**Crystals that contain lead: band gaps**

For 10 crystals that contain lead, the table gives band gaps as calculated with PBE in PySCF 2.15.1. All structures come from an earlier relaxation with LDA, a different method. Mean atomic masses are taken from the formula and are not results of the calculations. Band gaps calculated with PBE are usually smaller than measured ones. Whether every crystal here can actually be made is not shown by these calculations. Some are known only on paper.

| crystal | band gap (eV) | mean atomic mass (u) |
|---|---|---|
| SnPbBi2 (R3m) | 0.00 | 186.0 |
| CdPbTe2 (P3m1) | 0.58 | 143.7 |
| PbSe (rock salt) | 0.21 | 143.1 |
| Ba6SnPbO2 (P4/mmm) | 0.00 | 118.2 |
| RbCuPb2Cl6 (P4/mmm) | 1.03 | 77.6 |
| AlPb2BiO6 (P4/mmm) | 0.00 | 74.6 |
| RbLiPb2Cl6 (P4/mmm) | 1.64 | 72.0 |
| TaAlPb2O6 (P4/mmm) | 1.35 | 71.8 |
| NbAlPb2O6 (P4/mmm) | 0.66 | 63.0 |
| PbTiO3 (cubic perovskite) | 1.42 | 60.6 |

A tendency is clear: where the mean atomic mass is higher, the band gap is mostly smaller. Against the trend, the band gap of CdPbTe2 (0.58 eV) is larger than that of AlPb2BiO6 (0.00 eV), even though the mean atomic mass of CdPbTe2 is higher, 143.7 u against 74.6 u.